The table below lists the mean nearest-neighbour distance and in-plane Young's modulus of 13 sheets that contain tungsten, all calculated with r2SCAN in the unnamed plane-wave code.

```
crystal     mean nearest-neighbour distance (Å)  in-plane Young's modulus (N/m)
WTeSe                                     2.606                           107.2
Ti2WTe3Se3                                2.605                            64.7
WMoTe4                                    2.742                            86.6
WS2                                       2.410                           148.1
WTe2                                      2.728                            91.3
WSe2                                      2.534                           124.1
WO2                                       2.035                           251.3
VWTe4                                     2.715                            67.2
W3Te2Se4                                  2.578                           110.8
W3TeSe5                                   2.555                           117.0
NbWTe4                                    2.745                            70.6
WSeS                                      2.454                           135.9
W3Te5Se                                   2.643                            95.4
```

The table spans mean nearest-neighbour distance values from 2.035 Å for WO2 up to 2.745 Å for NbWTe4. On the whole, in-plane Young's modulus and mean nearest-neighbour distance pull in opposite directions here: where the in-plane Young's modulus is higher, the mean nearest-neighbour distance is usually smaller.

Exceptions exist. For WTe2, the in-plane Young's modulus is 91.3 N/m and the mean nearest-neighbour distance 2.728 Å, for Ti2WTe3Se3 they are 64.7 N/m and 2.605 Å, so the in-plane Young's modulus of WTe2 is higher while its mean nearest-neighbour distance is larger. The same happens with WMoTe4 and VWTe4: WMoTe4 has a higher in-plane Young's modulus than VWTe4 (86.6 N/m vs. 67.2 N/m) but a larger mean nearest-neighbour distance (2.742 Å vs. 2.715 Å).